Table of density of states near the Fermi level and work function, films that contain niobium

Scope: 7 films that contain niobium. Quantities: density of states near the Fermi level and work function. All were calculated with PBE in VASP 6.6.1. The crystal structures were relaxed beforehand with PBEsol.

| crystal | crystal structure | film | DOS within 0.2 eV of the Fermi level (states/eV per atom) | work function (eV) |
|---|---|---|---|---|
| NbB(001) | Cmcm | 4.7 Å | 0.4 | 3.7 |
| TaNbC2(110) | P4/mmm | 8.9 Å | 0.4 | 3.5 |
| NbVN2(100) | Imm2 | 8.5 Å | 0.7 | 4.0 |
| TiNbN2(11-20) | P-6m2 | 8.7 Å | 0.7 | 3.9 |
| NbSi2B(11-20) | R3m | 6.2 Å | 0.3 | 3.9 |
| Nb3Si3SnAs2(100) | – | 10 Å, Sn at the surface | 0.5 | 4.4 |
| Ta4Nb2C3(10-10) | – | 8 Å, Nb at the surface | 0.8 | 3.3 |

Nb3Si3SnAs2(100) has the largest work function in the table, at 4.4 eV. Ta4Nb2C3(10-10) has the smallest, at 3.3 eV. In this table the work function and the density of states near the Fermi level show no clear relation.